## Films with (110) faces and their mean nearest-neighbour distance and surface energy

This update covers 9 films with (110) faces, with the mean nearest-neighbour distance and surface energy of each calculated with MACE-MPA-0 in MACE.

```
crystal        crystal structure    film  mean nearest-neighbour distance (Å)  surface energy (J/m²)
CsI(110)               rock salt  13.9 Å                                3.847                   0.18
KHg2(110)                   Imma   9.0 Å                                3.330                   0.22
Li2LuMg(110)             Heusler   5.0 Å                                3.127                   0.70
Ta(110)                      bcc  18.8 Å                                2.844                   2.21
Ta4WMo5(110)              P4/mmm   9.0 Å                                2.733                   2.82
MgCu(110)                   P4mm   6.6 Å                                2.608                   0.88
Al2GaCo3(110)             P4/mmm   4.0 Å                                2.462                   1.96
MnFe(110)                 P4/mmm   3.4 Å                                2.438                   2.42
Fe3Si(110)                 Fm-3m   7.8 Å                                2.412                   2.16
```

Of the crystals in the table, CsI(110) has the largest mean nearest-neighbour distance, at 3.847 Å, and Fe3Si(110) the smallest, at 2.412 Å. Where the mean nearest-neighbour distance is larger, the surface energy is usually lower. Compare Ta4WMo5(110) with Fe3Si(110). The mean nearest-neighbour distance is larger for Ta4WMo5(110) (2.733 Å against 2.412 Å), but the surface energy of Ta4WMo5(110) is higher (2.82 J/m² against 2.16 J/m²). Likewise, Ta(110) has a larger mean nearest-neighbour distance than MgCu(110) (2.844 Å and 2.608 Å), while its surface energy is higher, with 2.21 J/m² for Ta(110) and 0.88 J/m² for MgCu(110).